Crystals of two elements: calculated shortest interatomic distances

We calculated the shortest interatomic distances of 12 crystals of two elements with PBEsol as implemented in the unnamed plane-wave code, and the table that follows reports the values obtained. No calculation was needed for the mean atomic mass, which is obtained directly from the chemical formula.

| crystal | structure | shortest distance (Å) | mean atomic mass (u) |
|---|---|---|---|
| SiO2 | P6_322 | 1.61 | 20.03 |
| OsSi | P2_13 | 2.38 | 109.16 |
| TiH2 | P4/nmm | 1.89 | 16.63 |
| TiOs | CsCl type | 2.65 | 119.05 |
| InBi | zinc blende | 2.91 | 161.90 |
| CsBi2 | cubic Laves | 3.40 | 183.62 |
| Mn3Rh | Cu3Au type | 2.51 | 66.93 |
| Al2Au | Fm-3m | 2.60 | 83.64 |
| MnS | CsCl type | 2.54 | 43.50 |
| GeSe | rock salt | 2.78 | 75.80 |
| PdCl2 | fluorite | 2.67 | 59.11 |
| Ru5Si3 | Pbam | 2.37 | 73.70 |

The calculated shortest interatomic distance reaches its largest value for CsBi2, namely 3.40 Å, and its smallest for SiO2, namely 1.61 Å. The mean atomic mass and the shortest interatomic distance broadly rise together: crystals whose mean atomic mass is higher usually also have a larger shortest interatomic distance. One pair that departs from this trend is OsSi and PdCl2. Although the mean atomic mass of OsSi is higher (109.16 u compared with 59.11 u), its shortest interatomic distance of 2.38 Å is smaller than the 2.67 Å found for PdCl2. The same kind of deviation also occurs for Ru5Si3 relative to MnS, where a higher mean atomic mass (73.70 u versus 43.50 u) is accompanied by a shortest interatomic distance that is smaller (2.37 Å versus 2.54 Å). The mean shortest interatomic distance amounts to 2.12 Å among the 3 crystals that contain silicon and to 2.66 Å among the remaining ones.